## Degree of spin polarisation near the Fermi level and net spin moment per atom across crystals of three elements

I ran PBEsol calculations in FLEUR on 8 crystals of three elements, and the table below collects their degree of spin polarisation near the Fermi level and net spin moment per atom. Structures had been relaxed with PBE prior to these runs. Mean atomic masses come from the chemical formulas and are not part of the computed results.

```
crystal    structure  degree of spin polarisation (%)  net moment per atom (μB)  mean atomic mass (u)
Eu3CoO4        Pm-3m                               82                      2.77                  72.4
Co2NiIr         R-3m                               44                      1.14                  92.2
Mn3GaN         Pm-3m                               31                      0.60                  49.7
HfCrN2        P4/mmm                               22                      0.71                  64.6
CoNi3B2         Fmm2                               15                      0.14                  42.8
Ta3Mn3Sn2      P-6m2                               15                      0.66                 118.1
NbMnP2         P-3m1                               11                      0.47                  52.4
CoRu2Mo        P-6m2                                0                      0.37                  89.3
```

I find the highest degree of spin polarisation near the Fermi level for Eu3CoO4 (82 %) and the lowest for CoRu2Mo (0 %). As a rule, the degree of spin polarisation near the Fermi level is higher where the net spin moment per atom is larger, with some exceptions. Compare NbMnP2 with CoNi3B2: NbMnP2 has the larger net spin moment per atom (0.47 μB versus 0.14 μB), but a degree of spin polarisation near the Fermi level (11 %) that is lower than that of CoNi3B2 (15 %).